For this numerical experiment the elastic constant C11 and shear modulus of 13 crystals that contain copper were calculated with PBE, using CP2K, and the results are collected in the following table.

```
crystal            structure  C11 (GPa)  shear modulus (GPa)
CuWO3       cubic perovskite      444.2                42.06
CuIr                 WC type      424.8                87.57
ScGaCu2O4              P-3m1      197.9                49.62
CuPd               CsCl type      175.0                44.65
Al4CuPt               P4/mmm      166.7                42.46
GaInCu2O4              P-3m1      164.1                40.09
Cu3Ge             Cu3Au type      156.6                37.79
Al2Cu           antifluorite      154.7                54.61
AlGaCu          half-Heusler      123.9                40.37
LuYCu2               Heusler      122.2                36.65
RbKCu2F6               Fm-3m      107.9                31.79
NbCu3S4                P-43m       93.2                25.94
AlGaCu2Se4             P-3m1       72.8                15.71
```

The elastic constant C11 spans a range from 72.8 GPa for AlGaCu2Se4 up to 444.2 GPa for CuWO3. As a rule, though not without exceptions, the crystals with a higher elastic constant C11 are also those with a higher shear modulus. One pair that departs from this trend is CuWO3 and Al2Cu. Although the elastic constant C11 of CuWO3 is higher (444.2 GPa compared with 154.7 GPa), its shear modulus of 42.06 GPa is lower than the 54.61 GPa found for Al2Cu.

These results say nothing about whether all of the crystals can be made, and some of them have so far existed only on paper.